Listed below are density, formation energy and mean nearest-neighbour distance of 11 crystals that contain titanium. All values were calculated with r2SCAN using VASP.

| crystal | structure | density (g/cm³) | formation energy (eV/atom) | mean nearest-neighbour distance (Å) |
|---|---|---|---|---|
| TiNb | CsCl type | 6.7 | 0.089 | 2.830 |
| TiSb | NiAs type | 6.4 | -0.569 | 2.807 |
| Ti6Nb2Si7Ge | Pmmm | 5.1 | -0.462 | 2.596 |
| Ti3TaMn4 | C2/m | 8.5 | -0.078 | 2.568 |
| Ti3Nb3Al2C4 | P3m1 | 5.5 | -0.813 | 2.261 |
| ZrTi3N4 | Pm-3m | 5.9 | -1.901 | 2.175 |
| Ti6BC3 | Amm2 | 5.1 | -0.602 | 2.160 |
| ZrHfTi2N2 | Amm2 | 7.8 | -1.432 | 2.144 |
| TiTaO4 | I4_1md | 7.1 | -3.178 | 1.975 |
| Sc3TiO6 | P-62m | 3.3 | -3.432 | 1.969 |
| TiVO3 | R3c | 4.7 | -2.998 | 1.952 |

Where the formation energy is higher, the mean nearest-neighbour distance is mostly larger too. Ti3TaMn4 and TiSb go against this tendency. The formation energy of Ti3TaMn4 is -0.078 eV/atom and that of TiSb is -0.569 eV/atom, but the mean nearest-neighbour distance of Ti3TaMn4, 2.568 Å, is smaller than that of TiSb, 2.807 Å. At the ends of the formation energy range stand Sc3TiO6, with -3.432 eV/atom, and TiNb, with 0.089 eV/atom.